# Calculated effective hole mass and minimum direct gap of crystals that contain titanium

Calculations with PBE in CP2K have now been completed for 11 crystals that contain titanium, and the table presents the resulting effective hole mass and minimum direct gap. Before the present calculations, PBEsol had been used to relax the crystal structures. The mean atomic mass is given by the composition and is therefore independent of the calculations reported here.

```
crystal      structure  mean atomic mass (u)  hole mass (mₑ)  minimum direct gap (eV)
TiSi2O6             C2                    22           2.665                     4.34
YScTi2O7            C2                    31           1.670                     3.86
La2Ti2O7         Fd-3m                    44           0.653                     2.87
Hf3TiO8           Immm                    59           1.913                     2.55
BaHfTiSnO6       F-43m                    58           0.822                     2.53
SrTi2GeO6         P4mm                    35           0.654                     2.45
BaSrZrTiO6        Pmmm                    46           1.232                     2.41
Sr4ZrTi3O12       Pmmm                    39           1.271                     2.13
SrTiO3        P6_3/mmc                    37           1.436                     1.81
TiHgO3            R-3c                    59           3.744                     1.47
TiSnN2            Ima2                    49           0.418                     1.17
```

The largest effective hole mass in the table belongs to TiHgO3 (3.744 mₑ), the smallest to TiSnN2 (0.418 mₑ). Within this set of crystals, the minimum direct gap gives no reliable indication of the effective hole mass.